The table holds calculated volume per atom, transverse speed of sound and Poisson's ratio. It covers 10 crystals that contain nickel. The method is SevenNet-0, and the program is SevenNet.

| crystal | volume per atom (Å³) | transverse speed of sound (km/s) | Poisson's ratio |
|---|---|---|---|
| NiAs2O6 (P-31m) | 10.244 | 3.45 | 0.2960 |
| RbNiF3 (cubic perovskite) | 14.171 | 2.62 | 0.3021 |
| Fe2Ni2Pt3Rh (Cmmm) | 13.281 | 2.26 | 0.3181 |
| Y4TiNi3O12 (P-1) | 11.264 | 3.10 | 0.3215 |
| TiNi2MoSi2 (Pmc2_1) | 12.990 | 2.73 | 0.3767 |
| Fe5Ni3 (Cmmm) | 11.444 | 2.36 | 0.3817 |
| Ta2VCo6Ni3 (R3m) | 11.800 | 2.28 | 0.3831 |
| NiRuSiGe (Pm) | 13.742 | 2.22 | 0.3916 |
| Fe2NiPt (R-3m) | 12.997 | 1.83 | 0.4054 |
| NbNiSi (P4_222) | 15.591 | 2.05 | 0.4327 |

The transverse speeds of sound mostly run against the Poisson's ratios. A crystal with a higher Poisson's ratio usually has a lower transverse speed of sound. Compare Y4TiNi3O12 with RbNiF3. The Poisson's ratio of Y4TiNi3O12, 0.3215, is higher than the 0.3021 of RbNiF3. The transverse speed of sound of Y4TiNi3O12, 3.10 km/s, is higher than the 2.62 km/s of RbNiF3. This goes against the tendency.